Calculations with r2SCAN in VASP gave formation energy and lattice parameter a for 14 crystals with the cubic perovskite structure that contain hydrogen, as tabulated below. Mean atomic mass is taken from the formula and is not an output of the calculations.

| crystal | mean atomic mass (u) | formation energy (eV/atom) | a (Å) |
|---|---|---|---|
| CaFeH3 | 19.79 | -0.356 | 3.50 |
| CaNiH3 | 20.36 | -0.521 | 3.50 |
| CaCuH3 | 21.33 | -0.362 | 3.60 |
| CaPdH3 | 29.90 | -0.578 | 3.70 |
| NaMnH3 | 16.19 | -0.150 | 3.74 |
| KMnH3 | 19.41 | -0.187 | 3.94 |
| BaLiH3 | 29.46 | -0.629 | 4.00 |
| RbMnH3 | 28.69 | -0.144 | 4.05 |
| CsZnH3 | 40.26 | 0.010 | 4.09 |
| CsCdH3 | 49.67 | -0.058 | 4.30 |
| BaInH3 | 51.03 | -0.100 | 4.31 |
| CsCaH3 | 35.20 | -0.508 | 4.61 |
| CsSrH3 | 44.71 | -0.479 | 4.87 |
| CsBaH3 | 54.65 | -0.402 | 5.18 |

Replacing one element by the next heavier one in its group raises lattice parameter a each time: CsCaH3 4.61 Å, CsSrH3 4.87 Å, CsBaH3 5.18 Å. The table shows a tendency for mean atomic mass to be higher where lattice parameter a is larger. NaMnH3 and CaNiH3 do not fit this pattern. Lattice parameter a is larger for NaMnH3 (3.74 Å against 3.50 Å), while its mean atomic mass is lower (16.19 u against 20.36 u). KMnH3 and CaCuH3 also break the tendency. KMnH3 has the larger lattice parameter a of the two, 3.94 Å against 3.60 Å, but its mean atomic mass of 19.41 u is lower than the 21.33 u of CaCuH3. Of the crystals, 5 contain caesium. Their lattice parameter a averages 4.61 Å, against 3.82 Å for the remainder.